**A table of volume per atom and density for crystals that contain silver**

Below you will find 7 crystals that contain silver, together with their volume per atom and density. These numbers were calculated using VASP and HSE06. The mean atomic mass is included for comparison. It follows from the formula rather than from the calculations.

```
crystal     structure  volume per atom (Å³)  density (g/cm³)  mean atomic mass (u)
Sc2CuAgO4       P-6m2                13.396              5.0                    41
YAgO2        P6_3/mmc                16.489              5.8                    57
BeAg2SiS4          P1                19.302              4.1                    48
Mg2AlAgS4        Aem2                22.051              2.9                    39
AgHgSCl          Pmma                26.802              5.8                    94
InCd2AgSe4      I-42m                28.644              5.5                    95
MgAg2SiTe4        I-4                31.346              5.2                    97
```

As a rule, crystals with a larger volume per atom also have a higher mean atomic mass, though there are exceptions. Not every pair follows this. The mean atomic mass of Mg2AlAgS4 (39 u) is lower than that of YAgO2 (57 u), even though Mg2AlAgS4 has a larger volume per atom, 22.051 Å³ against 16.489 Å³. Of the crystals in the table, MgAg2SiTe4 has the largest volume per atom, at 31.346 Å³, and Sc2CuAgO4 has the smallest, at 13.396 Å³.

Calculations of this kind do not tell us whether all of these crystals can actually be made, and some exist only on paper.